Crystals that contain indium: calculated density, Poisson's ratio and transverse speed of sound

In the following table you will find 14 crystals that contain indium together with their density, Poisson's ratio and transverse speed of sound. All of these numbers were calculated with PET-MAD-S 1.6 in UPET.

| crystal | structure | density (g/cm³) | Poisson's ratio | transverse speed of sound (km/s) |
|---|---|---|---|---|
| Al2Ga3In2BP8 | Pm | 3.831 | 0.252 | 3.55 |
| Ga3In2P5 | Cm | 4.422 | 0.258 | 3.07 |
| Al3In | Cu3Au type | 4.452 | 0.406 | 1.83 |
| AlIn4SbAsP3 | Pm | 4.801 | 0.296 | 2.43 |
| AlIn5SbAs3PN | P1 | 5.412 | 0.298 | 2.35 |
| InAlN2 | P3m1 | 5.476 | 0.290 | 3.91 |
| GaIn3Sb4 | Cm | 5.597 | 0.281 | 2.00 |
| Sc6AlIn3N10 | Pm | 5.706 | 0.231 | 4.79 |
| Al2GaIn3N6 | Cm | 5.915 | 0.285 | 3.80 |
| ScGa2In3N6 | Cm | 6.095 | 0.311 | 3.27 |
| In5Sb2AsN2 | C2 | 6.296 | 0.312 | 2.18 |
| GaIn2N3 | I-4m2 | 6.711 | 0.303 | 3.21 |
| LuIn2Si | P4/mmm | 8.430 | 0.303 | 1.91 |
| InAg6Bi | Pmm2 | 10.311 | 0.386 | 1.33 |

As a tendency, the Poisson's ratio falls as the transverse speed of sound rises in this table. The tendency does not hold for ScGa2In3N6 and GaIn3Sb4. The transverse speed of sound of ScGa2In3N6 is 3.27 km/s and that of GaIn3Sb4 is 2.00 km/s, but the Poisson's ratio of ScGa2In3N6, 0.311, is higher than the 0.281 of GaIn3Sb4. The Poisson's ratio ranges from 0.231 for Sc6AlIn3N10 to 0.406 for Al3In.